For 9 crystals of space group Pnma I ran r2SCAN calculations in VASP 6.6.1 to get the maximum atomic spin moments. The values are in the table. Geometries: relaxed earlier with PBE+U, then kept fixed for these calculations. The mean atomic mass is not a result of the calculations. It follows from the formula.

```
crystal   mean atomic mass (u)  max. spin moment of an atom (μB)
LaVO3                       48                              1.73
SrCrInO4                    45                              1.05
NaMnAsO4                    31                              4.57
CoBiO3                      63                              2.88
KVMnO4                      30                              4.52
VCdO3                       42                              1.02
CaFeGeO4                    33                              3.65
CoIO4                       42                              2.79
MnSeO4F                     31                              3.77
```

Crystals with a larger maximum atomic spin moment mostly have a lower mean atomic mass, though not in every case. Compare CoBiO3 and VCdO3. The maximum atomic spin moment of CoBiO3 is larger (2.88 μB against 1.02 μB), and still its mean atomic mass is higher (63 u against 42 u). Taking only the 3 crystals that contain manganese, I get a mean maximum atomic spin moment of 4.29 μB. The others give 2.19 μB. The maximum atomic spin moment runs from 1.02 μB for VCdO3 up to 4.57 μB for NaMnAsO4.